### Calculated density of states near the Fermi level and work function of films with (110) faces

For 10 films with (110) faces, the density of states near the Fermi level and work function given below were calculated with HSE06 using the unnamed plane-wave code. All structures are those obtained by prior relaxation with r2SCAN.

| crystal | crystal structure | film | DOS within 0.2 eV of the Fermi level (states/eV per atom) | work function (eV) |
|---|---|---|---|---|
| TaNb4Mo5(110) | P4/mmm | 6.8 Å | 0.94 | 4.696 |
| InAs(110) | rock salt | 4.0 Å | 0.22 | 4.610 |
| Ta3WMo2(110) | P4/mmm | 4.5 Å | 0.88 | 4.654 |
| VRh8(110) | I4/mmm | 11.3 Å | 0.90 | 4.792 |
| PdPt2(110) | I4/mmm | 9.8 Å | 0.96 | 5.527 |
| Y4TaN5(110) | I4 | 5.3 Å | 0.41 | 2.438 |
| La2BiTe(110) | I4_1/amd | 9.2 Å | 0.49 | 3.075 |
| Sc5As4Se(110) | I4/m | 12.1 Å | 0.18 | 3.664 |
| MnRhSb(110) | half-Heusler | 4.2 Å | 0.40 | 4.226 |
| MgNbPt2(110) | P4/mmm | 6.1 Å | 0.45 | 4.367 |

In most cases the work function is larger where the density of states near the Fermi level is higher. La2BiTe(110) departs from this: its density of states near the Fermi level is higher than that of InAs(110) (0.49 states/eV per atom against 0.22 states/eV per atom), yet its work function is smaller (3.075 eV against 4.610 eV). Of the crystals listed, PdPt2(110) has the largest work function (5.527 eV) and Y4TaN5(110) the smallest work function (2.438 eV).